## Films with (010) faces, computed minimum direct gap and mean nearest-neighbour distance

Calculated minimum direct gap and mean nearest-neighbour distance for 12 films with (010) faces follow. Method: r2SCAN, program: VASP.

| crystal | crystal structure | film | minimum direct gap (eV) | mean nearest-neighbour distance (Å) |
|---|---|---|---|---|
| ZnSiAsP(010) | Cc | 7.7 Å | 1.08 | 2.2937 |
| Na2SeO4(010) | Fddd | 5.2 Å | 4.58 | 1.8477 |
| Al4GaAs5(010) | Cm | 4.0 Å | 2.42 | 2.3843 |
| GaIn2SbAs2(010) | Cm | 4.3 Å | 1.75 | 2.5165 |
| SiGeN2O(010) | Cc | 11.3 Å | 2.98 | 1.6815 |
| GaAlSb2(010) | Pmc2_1 | 7.5 Å | 1.08 | 2.6295 |
| YScO3(010) | P2_1/m | 7.5 Å | 3.94 | 2.0694 |
| BeCd4Te3Se2(010) | Cm | 8.6 Å | 2.02 | 2.5335 |
| Al2GaAs3(010) | Imm2 | 18.3 Å | 1.92 | 2.4447 |
| ZnCd2Te2Se(010) | Imm2 | 6.6 Å | 1.51 | 2.6397 |
| Al2GaSb3(010) | Imm2 | 19.6 Å | 1.37 | 2.6617 |
| PbSO3(010) | P2_1/m | 5.4 Å | 3.83 | 1.6953 |

A larger mean nearest-neighbour distance generally goes with a smaller minimum direct gap, though not in every case. BeCd4Te3Se2(010) and ZnSiAsP(010) break the pattern. Mean nearest-neighbour distance: 2.5335 Å for BeCd4Te3Se2(010), 2.2937 Å for ZnSiAsP(010). Minimum direct gap: 2.02 eV for BeCd4Te3Se2(010), 1.08 eV for ZnSiAsP(010), so the minimum direct gap of BeCd4Te3Se2(010) is larger. Na2SeO4(010) is also an exception: it has the larger mean nearest-neighbour distance (1.8477 Å against 1.6815 Å for SiGeN2O(010)), yet its minimum direct gap is larger, at 4.58 eV against 2.98 eV. For the 4 crystals that contain oxygen, the mean minimum direct gap comes to 3.83 eV. The other crystals give 1.64 eV.